The maximum gap near the Fermi level, change in volume per atom and distance to the site's neighbours of 14 point defects in crystals that contain silicon were computed with PBEsol in GPAW. The table collects the results.

```
crystal,crystal structure,defect,max. gap near the Fermi level (eV),change in volume (%),mean distance to neighbours (Å)
Si2Ge3Sn,Cm,25% Al,0.3,1.5,2.500
Si3Ge5,P3m1,"Sb-doped, cell of 32 atoms",0.2,1.8,2.617
Si3Ge,Pmma,12.5% P,0.3,-1.2,2.345
Si5Ge,C2/m,"Sb-doped, cell of 24 atoms",0.3,1.4,2.575
SiCO4,P2_1,"Al-doped, cell of 24 atoms",5.8,15.8,1.756
SiS2,P2_1/c,"Bi-doped, cell of 36 atoms",1.4,3.3,2.617
ZrPtSi,half-Heusler,"Sb-doped, cell of 24 atoms",1.3,1.9,2.714
SiC,wurtzite,"S-doped, cell of 36 atoms",1.8,2.8,2.225
TiSiO4,F-43m,25% Ta,4.1,2.6,1.847
SiGe2,C2/m,8.33% Al,0.3,0.7,2.443
TiSiC2,P3m1,"P-doped, cell of 48 atoms",0.5,2.1,2.230
Si9Ge5,R3m,"P-doped, cell of 42 atoms",0.3,-0.8,2.333
SiGe,C2/m,16.7% Sb,0.4,3.8,2.601
Si5Ge3,R3m,"C-doped, cell of 48 atoms",0.3,-2.5,2.067
```

Crystals with a larger change in volume per atom mostly have a larger maximum gap near the Fermi level as well. The tendency does not hold for Sb-doped Si3Ge5 and Si3Ge with 12.5% P. Although the change in volume per atom of Sb-doped Si3Ge5 is larger (1.8 % against -1.2 %), its maximum gap near the Fermi level is smaller (0.2 eV against 0.3 eV). The change in volume per atom is largest for Al-doped SiCO4 and smallest for C-doped Si5Ge3.